### Results for crystals of space group P-4m2: density, volume per atom and band gap

For 9 crystals of space group P-4m2, density, volume per atom and band gap were calculated with AM05 using SIESTA 5.4.2. The results are given below. The column for mean atomic mass is derived from the composition alone. Band gaps calculated with AM05 are usually smaller than measured ones.

| crystal | mean atomic mass (u) | density (g/cm³) | volume per atom (Å³) | band gap (eV) |
|---|---|---|---|---|
| TiGeO4 | 30.75 | 5.2 | 9.81 | 1.71 |
| GaAlP2 | 39.66 | 3.2 | 20.62 | 1.53 |
| ScInN2 | 46.95 | 5.2 | 15.03 | 1.34 |
| ScTaO4 | 48.32 | 7.7 | 10.44 | 2.46 |
| AlInP2 | 50.94 | 3.6 | 23.18 | 1.42 |
| YTaO4 | 55.64 | 8.2 | 11.30 | 2.27 |
| LaTaO4 | 63.98 | 8.6 | 12.37 | 1.91 |
| SiGe2Pb | 95.14 | 6.0 | 26.48 | 0.00 |
| Ga2BiAs | 105.84 | 6.3 | 27.72 | 0.00 |

The largest volume per atom in the table belongs to Ga2BiAs (27.72 Å³), the smallest to TiGeO4 (9.81 Å³). In general, where the band gap is larger, the volume per atom is smaller. YTaO4 and TiGeO4 deviate from this tendency. YTaO4 has the larger band gap of the two (2.27 eV against 1.71 eV), yet its volume per atom is larger than that of TiGeO4 (11.30 Å³ against 9.81 Å³). The volume per atom rises step by step along ScTaO4 10.44 Å³, YTaO4 11.30 Å³, LaTaO4 12.37 Å³, where only one element changes, each time to the element below it in the same group.